**Crystals of two elements: density of states near the Fermi level, degree of spin polarisation near the Fermi level and maximum atomic spin moment**

Please find below the density of states near the Fermi level, degree of spin polarisation near the Fermi level and maximum atomic spin moment of 6 crystals of two elements, which I calculated with optB86b-vdW in VASP. The structures were not relaxed in these calculations but had been relaxed with PBEsol before. The mean atomic mass is simply derived from the formula and is not a calculated result.

\begin{tabular}{lrrrrr}
\hline
crystal & structure & DOS within 0.2 eV of the Fermi level (states/eV per atom) & mean atomic mass (u) & degree of spin polarisation (\%) & max. spin moment of an atom (μB) \\
\hline
Fe2O3 & R-3c & 0.78 & 32 & 99.77 & 0.93 \\
Fe2B & I4/mcm & 0.84 & 41 & 13.19 & 1.71 \\
TiCu & Pmma & 1.06 & 56 & 0.86 & 0.18 \\
Co4Pd3 & C2/m & 0.95 & 79 & 70.06 & 1.79 \\
MnTe & wurtzite & 0.72 & 91 & 72.22 & 4.27 \\
FePd3 & R-3m & 0.98 & 94 & 24.28 & 2.96 \\
\hline
\end{tabular}

There is a general tendency for the density of states near the Fermi level to be lower where the degree of spin polarisation near the Fermi level is higher. An exception can be seen in Fe2O3, whose degree of spin polarisation near the Fermi level (99.77 %) is higher than that of MnTe (72.22 %), while its density of states near the Fermi level (0.78 states/eV per atom) is higher than that of MnTe (0.72 states/eV per atom). In the table, Fe2O3 has the highest degree of spin polarisation near the Fermi level and TiCu the lowest degree of spin polarisation near the Fermi level, with values of 99.77 % and 0.86 % respectively.